The table lists mean nearest-neighbour distance and band gap for 9 films with (010) faces that contain nitrogen. I calculated all values with PBEsol in the unnamed code.

| crystal | crystal structure | film | mean nearest-neighbour distance (Å) | band gap (eV) |
|---|---|---|---|---|
| ScInN2(010) | – | 8 Å, Sc at the surface | 2.17 | 0.00 |
| Ta3CN2(010) | Cm | 8.9 Å | 2.13 | 0.00 |
| ZrHfTiN3(010) | Imm2 | 4.4 Å | 2.14 | 0.00 |
| Sc3AlN4(010) | C2/m | 7.7 Å | 2.03 | 0.57 |
| GaInN2(010) | Cm | 5.0 Å | 1.95 | 0.64 |
| Sc4AlN5(010) | Immm | 4.4 Å | 2.09 | 0.73 |
| Sc2AlInN4(010) | Cm | 6.3 Å | 2.00 | 0.97 |
| TiSiN2O(010) | Cc | 11.6 Å | 1.70 | 1.88 |
| KCSN(010) | Pbcm | 6.6 Å | 1.68 | 4.33 |

A larger mean nearest-neighbour distance tends to go with a smaller band gap, though not in every case. Compare Sc4AlN5(010) and Sc3AlN4(010). The mean nearest-neighbour distance of Sc4AlN5(010) is larger (2.09 Å against 2.03 Å), but its band gap, 0.73 eV, is larger than that of Sc3AlN4(010), 0.57 eV.